For each of 9 crystals of four elements, the following table gives the density, maximum atomic spin moment and volume per atom as calculated with PBEsol in VASP 6.6.1.

| crystal | structure | density (g/cm³) | max. spin moment of an atom (μB) | volume per atom (Å³) |
|---|---|---|---|---|
| MnNi5PtRu | Immm | 11.4 | 3.403 | 11.75 |
| CrCoPt2O4 | C2/m | 11.2 | 2.659 | 10.48 |
| HfRuPb2O6 | I4mm | 10.1 | 1.355 | 12.97 |
| TaFePb2O6 | C2/m | 9.8 | 3.989 | 12.65 |
| NiPbBi2O6 | R3 | 9.5 | 1.463 | 13.65 |
| MnFeCo3Ni3 | Pmm2 | 9.1 | 2.582 | 10.53 |
| ScMn6Si3Sn3 | P-6m2 | 7.1 | 2.053 | 14.74 |
| Sc2MnFeSi2 | P-4m2 | 4.7 | 2.005 | 15.20 |
| CsTiICl2 | P4/mmm | 4.3 | 1.556 | 29.24 |

- Of all entries, CrCoPt2O4 has the smallest volume per atom at 10.48 Å³, whereas CsTiICl2 reaches 29.24 Å³, the largest volume per atom listed.
- Moving to entries with a higher density, one usually finds that the volume per atom is smaller.
- An exception is HfRuPb2O6: its density (10.1 g/cm³) is higher than that of MnFeCo3Ni3 (9.1 g/cm³), yet its volume per atom, 12.97 Å³, is larger than that of MnFeCo3Ni3 (10.53 Å³).
- Despite its larger volume per atom, HfRuPb2O6 is denser than MnFeCo3Ni3. The reason is the heavier average atom of HfRuPb2O6, at 79.00 u compared with 57.96 u, since density is mean atomic mass over volume per atom.